The table lists the minimum direct gap and ionisation energy of 7 films with (100) faces, calculated with rVV10 in VASP 6.6.1. Structures relaxed previously with r2SCAN were used for these calculations.

```
crystal,crystal structure,film,minimum direct gap (eV),ionisation energy (eV)
YSc4N5(100),C2/m,18.6 Å,0.373,4.08
AlGa2Sb3(100),Imm2,8.7 Å,0.723,4.72
Si3Sn(100),Pmn2_1,"8.1 Å, H-capped",1.182,4.82
Zn3TeSeS(100),Imm2,4.0 Å,1.737,5.26
SrBrF(100),P4/nmm,6.3 Å,3.418,5.46
Ag3PSe4(100),Pmn2_1,7.8 Å,1.371,5.54
Ba2SnPbO6(100),I4/m,11.8 Å,0.330,6.05
```

No clear relation between the minimum direct gap and the ionisation energy is found in this table. The ionisation energy is highest for Ba2SnPbO6(100), with 6.05 eV, and lowest for YSc4N5(100), with 4.08 eV.